## Gap between filled and empty levels, distance to the site's neighbours, change in volume per atom and substitution energy of point defects in crystals that contain selenium

The gap between filled and empty levels, distance to the site's neighbours, change in volume per atom and substitution energy shown below were computed for 6 point defects in crystals that contain selenium using HSE06 in VASP.

| crystal | crystal structure | defect | gap between filled and empty levels (eV) | mean distance to neighbours (Å) | change in volume (%) | substitution energy (eV) |
|---|---|---|---|---|---|---|
| InAgSe2 | I-42d | Ga-doped, cell of 40 atoms | 1.1 | 2.4348 | -1.2 | -0.1 |
| Mo3Se4 | R-3 | I-doped, cell of 28 atoms | 0.0 | 2.7634 | 1.9 | 0.0 |
| ScZrAgSe4 | Imma | Te-doped, cell of 56 atoms | 1.0 | 2.8398 | 0.7 | 0.9 |
| Ga2CuAgTe2Se2 | C2 | Sb-doped, cell of 40 atoms | 0.0 | 2.6153 | 0.2 | 1.5 |
| AlCdAsSe | R3m | Hg-doped, cell of 28 atoms | 0.0 | 2.6645 | 1.8 | 2.6 |
| MgSe | wurtzite | I-doped, cell of 72 atoms | 0.0 | 2.9483 | 1.6 | 2.7 |

In most cases, a crystal with a higher substitution energy than another has a smaller gap between filled and empty levels. Not every pair follows this pattern. Although Te-doped ScZrAgSe4 has a higher substitution energy than I-doped Mo3Se4, 0.9 eV versus 0.0 eV, its gap between filled and empty levels of 1.0 eV is larger than that of I-doped Mo3Se4, which is 0.0 eV. At one end of the range stands I-doped MgSe, with a substitution energy of 2.7 eV, and at the other Ga-doped InAgSe2, with -0.1 eV. The defects considered here are neutral, and their energies refer to atoms exchanged with the pure elements.